The volume per atom and maximum atomic spin moment of crystals of three elements

In the table that follows, 13 crystals of three elements are listed together with their volume per atom and maximum atomic spin moment, as calculated with PBE in VASP 6.6.1. The mean atomic mass is included for comparison. It is obtained from the formula rather than from the calculations.

| crystal | volume per atom (Å³) | max. spin moment of an atom (μB) | mean atomic mass (u) |
|---|---|---|---|
| YAl9Co (P6_3/mmc) | 17.5 | 0.00 | 36 |
| La5CoGe3 (P6_3/mcm) | 28.2 | 0.00 | 108 |
| V6FeMo6 (R-3m) | 14.4 | 0.97 | 72 |
| Hf9FeMo4 (P6_3/mmc) | 19.6 | 0.00 | 146 |
| BaCo8P4 (I4/m) | 13.3 | 0.00 | 56 |
| FeNi6Pt (P4/mmm) | 11.7 | 2.87 | 75 |
| CaNiF3 (cubic perovskite) | 13.9 | 1.18 | 31 |
| ZrCr2N3 (Immm) | 10.1 | 2.56 | 40 |
| FeNi6Pt (Pmm2) | 11.7 | 2.93 | 75 |
| V2Rh3Ge (P6_3/mmc) | 14.7 | 0.00 | 81 |
| CrAl24Cu (C2/m) | 16.5 | 0.00 | 29 |
| LaVGe3 (P6_3/mmc) | 19.5 | 0.00 | 82 |
| Ti4CrC5 (R-3m) | 9.8 | 0.32 | 30 |

A tendency is seen for the volume per atom to decrease as the maximum atomic spin moment increases: crystals with a larger maximum atomic spin moment mostly show a smaller volume per atom. The tendency does not hold for FeNi6Pt (P4/mmm) and Ti4CrC5. Here FeNi6Pt (P4/mmm) has the larger maximum atomic spin moment (2.87 μB, against 0.32 μB for Ti4CrC5), but its volume per atom, 11.7 Å³, is larger than the 9.8 Å³ found for Ti4CrC5.